### Crystals of two elements: c-axis product of resistivity and mean free path and Drude plasma energy

This table holds c-axis product of resistivity and mean free path and Drude plasma energy for 12 crystals of two elements. The calculations used LDA as implemented in FLEUR. The relaxed structures come from PBEsol. The mean atomic mass is not a calculated result. It follows from the formula.

```
crystal  structure  mean atomic mass (u)  c-axis product of resistivity and mean free path (×10⁻¹⁶ Ω m²)  Drude plasma energy (eV)
AgAu        P4/mmm                152.42                                                             9.9                       8.3
ZrAl        P4/mmm                 59.10                                                            12.6                       5.4
WC         WC type                 97.93                                                            27.3                       3.4
AgPt        P4/mmm                151.48                                                            15.3                       6.9
MoC        WC type                 53.98                                                            18.5                       4.3
TaAl        P4/mmm                103.97                                                             9.3                       5.4
AlCu       WC type                 45.26                                                            12.2                       6.3
LiAg          R-3m                 57.41                                                            11.3                       7.7
AlIn        P4/mmm                 70.90                                                             5.0                      11.8
ZrH2        I4/mmm                 31.08                                                            17.9                       3.7
CuIr       WC type                127.88                                                             7.7                       6.1
NiW         P4/mmm                121.27                                                            10.7                       6.6
```

A higher Drude plasma energy tends to go with a smaller c-axis product of resistivity and mean free path. The trend fails for AgPt and TaAl. AgPt has the higher Drude plasma energy of the two, 6.9 eV against 5.4 eV. Still, its c-axis product of resistivity and mean free path is larger, at 15.3 ×10⁻¹⁶ Ω m² against 9.3 ×10⁻¹⁶ Ω m². Of all crystals here, WC has the largest c-axis product of resistivity and mean free path (27.3 ×10⁻¹⁶ Ω m²) and AlIn the smallest c-axis product of resistivity and mean free path (5.0 ×10⁻¹⁶ Ω m²).